Crystals of space group P-3m1: calculated mean nearest-neighbour distance, elastic constant C12, shear modulus and Poisson's ratio

The mean nearest-neighbour distance, elastic constant C12, shear modulus and Poisson's ratio reported here for 16 crystals of space group P-3m1 are calculated values. I obtained them with MACE-MPA-0, as implemented in MACE 0.3.16, and list them in the table.

```
crystal       mean nearest-neighbour distance (Å)  C12 (GPa)  shear modulus (GPa)  Poisson's ratio
AlGaAg2O4                                  2.0225      86.51                61.74            0.317
Al3Co                                      2.5195      73.15                39.99            0.322
Fe3Co2Ni                                   2.4718     134.23                77.85            0.321
AlGa3Au4O8                                 2.0381      88.45                53.54            0.332
SiGe                                       2.4027      54.07                44.84            0.259
HfTa2C3                                    2.2494     193.47               227.41            0.235
PtRu5                                      2.6671     187.13               184.91            0.248
Nb3CS2                                     2.4025     103.06                68.10            0.321
SnPb2Se3                                   3.0723      26.43                21.02            0.296
NiCu2Ag                                    2.5519     108.62                40.39            0.346
CdPb2Te3                                   3.1770      33.39                15.50            0.333
Fe3Co4Ni2Si3                               2.4165     166.07                49.88            0.392
YInCu2O4                                   1.9527      66.74                34.04            0.363
CaSi2Ge2                                   2.6007      63.14                12.47            0.396
Zr5NbN6                                    2.2850     169.78               116.46            0.304
Y2O3                                       2.2898     138.40                46.84            0.352
```

I observe a general tendency for the shear modulus to be higher in crystals whose elastic constant C12 is higher, with some exceptions. An exception is NiCu2Ag: its elastic constant C12 of 108.62 GPa is higher than that of AlGaAg2O4 (86.51 GPa), but its shear modulus is lower, 40.39 GPa compared with 61.74 GPa.

A further exception is found for Fe3Co4Ni2Si3 and Nb3CS2: Fe3Co4Ni2Si3 has the higher elastic constant C12 (166.07 GPa against 103.06 GPa), yet its shear modulus of 49.88 GPa is lower than the 68.10 GPa of Nb3CS2. In this set, the elastic constant C12 is highest for HfTa2C3 and lowest for SnPb2Se3, at 193.47 GPa and 26.43 GPa respectively.